We calculated density of states near the Fermi level and work function for 11 films that contain germanium. The runs used r2SCAN+rVV10 in VASP. Results are in the table. Structures were not relaxed in these runs. They had been relaxed earlier with PBE.

| crystal | crystal structure | film | DOS within 0.2 eV of the Fermi level (states/eV per atom) | work function (eV) |
|---|---|---|---|---|
| W3Si5Ge(010) | Fmm2 | 20.7 Å | 0.33 | 4.34 |
| WGe2(100) | I4/mmm | 8.4 Å | 0.50 | 4.88 |
| NbGe2(0001) | P6_222 | 4.5 Å | 0.67 | 4.39 |
| WSiGe(001) | Cmcm | 11.6 Å | 0.56 | 4.45 |
| Cu2GeSe3(010) | Imm2 | 5.9 Å | 0.20 | 5.02 |
| CoNiSiGe(100) | P2_1 | 9.1 Å | 0.52 | 4.68 |
| HfPtGe2(100) | Pmn2_1 | 7.7 Å | 0.61 | 4.50 |
| CoPtGe2(100) | Pmn2_1 | 3.6 Å | 0.85 | 4.90 |
| NiPtGe2(010) | P2_1/m | 7.3 Å | 0.50 | 4.81 |
| Ta3Si4Ge2(001) | C2 | 13.3 Å | 0.61 | 4.40 |
| LaPtGe(110) | I4_1md | 4.6 Å | 0.54 | 3.11 |

No clear link between the density of states near the Fermi level and the work function appears in these results.